**Product of resistivity and mean free path and volume per atom of crystals that contain palladium**

Below are 14 crystals that contain palladium. For each one the product of resistivity and mean free path and volume per atom were calculated with PBE, using VASP 6.6.1. A volume from PBE is usually slightly larger than the measured one. This makes the density slightly too low.

```
crystal,structure,resistivity × mean free path (×10⁻¹⁶ Ω m²),volume per atom (Å³)
AgPd,P4/mmm,9.75,16.4
CuPd,P4/nmm,8.61,13.7
ZnPd,P4/mmm,11.44,14.5
CoPd,P4/mmm,6.52,13.3
CoNiPd2,Pmm2,7.66,13.3
TiPdGe,P4/nmm,7.87,16.3
YPd2Si2,I4/mmm,11.40,17.2
Fe3Pd,P-6m2,8.14,13.0
CuPd,P4/mmm,8.77,13.7
TiPd2,I4/mmm,11.35,15.6
AgPd,Pmmm,11.11,16.5
Ni2PdPt,P4mm,6.79,13.3
AuPd,P4/mmm,9.73,16.5
Hf2Pd,I4/mmm,12.35,19.5
```

The product of resistivity and mean free path ranges from 6.52 ×10⁻¹⁶ Ω m² for CoPd to 12.35 ×10⁻¹⁶ Ω m² for Hf2Pd. As a rule, the product of resistivity and mean free path is larger in the crystals whose volume per atom is larger. The rule is not strict. AuPd has a larger volume per atom than ZnPd (16.5 Å³ against 14.5 Å³). Yet its product of resistivity and mean free path is smaller: 9.73 ×10⁻¹⁶ Ω m² against 11.44 ×10⁻¹⁶ Ω m². The series CuPd (P4/mmm) 8.77 ×10⁻¹⁶ Ω m², AgPd (P4/mmm) 9.75 ×10⁻¹⁶ Ω m², AuPd 9.73 ×10⁻¹⁶ Ω m² changes one element down a group. The product of resistivity and mean free path changes direction along the way. TiPdGe and AgPd (Pmmm) are almost alike in volume per atom, with 16.3 Å³ and 16.5 Å³. In product of resistivity and mean free path they are clearly apart, with 7.87 ×10⁻¹⁶ Ω m² and 11.11 ×10⁻¹⁶ Ω m².